Values of distance to the site's neighbours and substitution energy are given for 15 point defects in crystals that contain carbon. All were calculated with SevenNet-0 in SevenNet.

```
crystal,crystal structure,defect,mean distance to neighbours (Å),substitution energy (eV)
YC2,I4/mmm,"O-doped, cell of 24 atoms",1.34,-2.65
SiCO4,I4_1md,"As-doped, cell of 24 atoms",1.78,5.46
VSi3C4,P3m1,"N-doped, cell of 32 atoms",1.91,-1.54
TiSi4C5,R3m,"N-doped, cell of 40 atoms",1.91,-1.55
Si2C3,I-4m2,"B-doped, cell of 50 atoms",1.99,1.89
Si4GeC3,Pmm2,"N-doped, cell of 32 atoms",2.00,-1.01
NbWC,P3m1,"Fe-doped, cell of 27 atoms",2.12,1.01
Hf2SiC,Imm2,"O-doped, cell of 32 atoms",2.15,-2.99
Nb2CN,P-3m1,"Ta-doped, +2% biaxial strain in the (0001) plane, cell of 36 atoms",2.21,-0.24
Nb3CN2,P-6m2,"O-doped, cell of 24 atoms",2.30,-3.22
HfTiC2,P4/mmm,"B-doped, cell of 32 atoms",2.32,0.95
Cr23C6,Fm-3m,"Si-doped, cell of 29 atoms",2.33,1.40
WMoC,I-4m2,"Si-doped, cell of 30 atoms",2.38,2.69
ZrHfC2,R-3m,"B-doped, cell of 28 atoms",2.41,0.97
Y2C2IBr,–,"Cl-doped, sheet, cell of 24 atoms",2.83,-0.41
```

In this set, the distance to the site's neighbours shows no clear dependence on the substitution energy. The highest substitution energy in the table belongs to As-doped SiCO4 (5.46 eV), the lowest substitution energy to O-doped Nb3CN2 (−3.22 eV). The defects are neutral. Their energies refer to atoms exchanged with the pure elements.